# Computed distance to the site's neighbours and change in volume per atom for a set of sulfur-doped crystals

Using PET-MAD-S 1.6+D3(BJ) calculations run in UPET 0.3.1, the distance to the site's neighbours and change in volume per atom were determined for 8 sulfur-doped crystals. The results are shown below.

\begin{tabular}{lrrrr}
\hline
crystal & crystal structure & defect & mean distance to neighbours (Å) & change in volume (\%) \\
\hline
Al2GaAs2P & P3m1 & S-doped, cell of 24 atoms & 2.44 & -0.918 \\
In6AsP5 & Cm & S-doped, cell of 24 atoms & 2.64 & 0.369 \\
Bi4Se3 & R-3m & S-doped, cell of 28 atoms & 2.76 & -0.337 \\
SiC & wurtzite & S-doped, cell of 36 atoms & 2.18 & 2.674 \\
GaAs & zinc blende & S-doped, cell of 32 atoms & 2.49 & -0.042 \\
Al2SbP & P3m1 & S-doped, cell of 36 atoms & 2.52 & 0.240 \\
ZrPCl & P3m1 & S-doped, +0.8\% biaxial strain in the (0001) plane, cell of 27 atoms & 2.58 & -0.976 \\
AgCl & rock salt & S-doped, cell of 32 atoms & 2.55 & 0.361 \\
\hline
\end{tabular}

Of the crystals listed, S-doped SiC has the largest change in volume per atom (2.674 %), while the smallest change in volume per atom belongs to S-doped ZrPCl (-0.976 %). Neither a rising nor a falling tendency of the distance to the site's neighbours with the change in volume per atom can be made out in these data.